Ionisation energy, electron affinity and minimum direct gap across films that contain oxygen

Here we give calculated ionisation energy, electron affinity and minimum direct gap for 12 films that contain oxygen. All values come from RPBE runs in GPAW. Prior to these calculations, each structure was relaxed using PBE.

```
crystal        crystal structure                    film  ionisation energy (eV)  electron affinity (eV)  minimum direct gap (eV)
TeO3(100)                   Pnma                  13.2 Å                   8.316                    8.01                    0.375
Hf3W2O10(001)                  –   8 Å, W at the surface                   3.802                    3.36                    0.507
GeSnO4(100)                 Cmmm                  13.1 Å                   7.815                    7.11                    0.729
ZnSnO3(100)                 C2/m                  18.9 Å                   5.935                    5.26                    0.743
In2O3(0001)                 R-3c                   9.8 Å                   6.359                    4.94                    1.421
HfTiO4(001)                 P2/c                  10.2 Å                   5.913                    3.64                    2.271
ZrHfO4(010)                 Pmmn                   5.4 Å                   4.733                    2.12                    2.614
ZrTiO4(110)               Pmc2_1                  10.8 Å                   7.139                    4.16                    2.983
MgTi2O5(001)                Cmcm                   5.1 Å                   5.892                    3.23                    3.018
HfO2(001)                      –  8 Å, Hf at the surface                   5.055                    1.91                    3.193
Li2CO3(001)                 C2/c                   8.7 Å                   5.863                    0.99                    5.001
SiO2(010)                     Cc                   4.4 Å                   7.859                    1.98                    5.880
```

In this set, the minimum direct gap is largest for SiO2(010) (5.880 eV) and smallest for TeO3(100) (0.375 eV). Crystals with a larger electron affinity tend to have a smaller minimum direct gap. Despite an electron affinity of 4.94 eV, larger than the 3.36 eV of Hf3W2O10(001), In2O3(0001) has a minimum direct gap of 1.421 eV, which is larger than the 0.507 eV of Hf3W2O10(001).